The table below lists the density of states near the Fermi level, outward shift of the neighbours and maximum shift of a host atom of 10 point defects in crystals that contain tantalum, calculated with r2SCAN in VASP.

| crystal | crystal structure | defect | DOS within 0.4 eV of the Fermi level (states/eV per atom) | mean outward shift of neighbours (Å) | max. shift of a host atom (Å) |
|---|---|---|---|---|---|
| TiTaRe2 | Heusler | Ti-on-Ta antisite, cell of 32 atoms | 0.546 | −0.006 | 0.017 |
| Ti2TaNbAl12 | Pmmm | Ta-on-Ti antisite, cell of 32 atoms | 0.260 | 0.008 | 0.018 |
| Ta5NbN6 | Pmm2 | N vacancy (site 3 of 4), cell of 23 atoms | 0.237 | 0.008 | 0.027 |
| HfTaCN | R3m | N vacancy, cell of 27 atoms | 0.312 | 0.031 | 0.042 |
| TaNb5As6 | P-6m2 | Nb vacancy (site 2 of 3), cell of 35 atoms | 0.496 | −0.019 | 0.052 |
| TaNbC2 | P4/mmm | Nb vacancy, cell of 31 atoms | 0.312 | 0.013 | 0.072 |
| TaNbVC3 | P3m1 | V-on-Nb antisite, cell of 24 atoms | 0.412 | −0.045 | 0.123 |
| TiTaAl6 | Cmmm | Ta vacancy, cell of 31 atoms | 0.307 | −0.014 | 0.124 |
| TaS2 | – | Ta vacancy, sheet, cell of 35 atoms | 0.366 | 0.033 | 0.137 |
| TaWO4 | Cmmm | W-on-Ta antisite, cell of 24 atoms | 0.302 | 0.017 | 0.146 |

At the top of the range in maximum shift of a host atom sits the W-on-Ta antisite in TaWO4 with 0.146 Å, and at the bottom the Ti-on-Ta antisite in TiTaRe2 with 0.017 Å. The outward shift of the neighbours does not follow the maximum shift of a host atom in any clear way in this set.